Mean nearest-neighbour distance, surface energy, work function and density of states near the Fermi level, films with (100) faces that contain silicon

The table lists mean nearest-neighbour distance, surface energy, work function and density of states near the Fermi level for 9 films with (100) faces that contain silicon. All values are calculated with r2SCAN+rVV10 in the unnamed code.

| crystal | crystal structure | film | mean nearest-neighbour distance (Å) | surface energy (J/m²) | work function (eV) | DOS within 0.2 eV of the Fermi level (states/eV per atom) |
|---|---|---|---|---|---|---|
| TiSi(100) | Cmmm | 5.4 Å | 2.6536 | 1.8 | 4.0 | 0.755 |
| ZrNi2Si2(100) | I4/mmm | 5.6 Å | 2.3269 | 2.6 | 4.6 | 0.729 |
| Hf2TaSi2(100) | P4/mbm | 16.9 Å | 2.5689 | 3.1 | 4.1 | 0.550 |
| CoAuSi2(100) | Pmn2_1 | 5.2 Å | 2.2578 | 1.7 | 4.7 | 0.448 |
| NiPdSi2(100) | Pmn2_1 | 6.8 Å | 2.2805 | 1.9 | 4.8 | 0.413 |
| ThCoSi3(100) | I4mm | 12.4 Å | 2.3984 | 1.6 | 4.0 | 0.370 |
| NiSi(100) | Pmmn | 4.4 Å | 2.2899 | 1.9 | 4.7 | 0.318 |
| CoNi2Si6(100) | Immm | 7.6 Å | 2.3001 | 1.8 | 5.0 | 0.255 |
| Si2Pb3C(100) | I-4m2 | 4.1 Å | 2.4221 | 0.7 | 4.7 | 0.167 |

TiSi(100) tops the table in mean nearest-neighbour distance with 2.6536 Å, and CoAuSi2(100) comes last with 2.2578 Å. On the whole, the larger the work function, the smaller the mean nearest-neighbour distance. For CoNi2Si6(100) the work function is larger than for CoAuSi2(100) (5.0 eV, 4.7 eV), but the mean nearest-neighbour distance is larger (2.3001 Å, 2.2578 Å).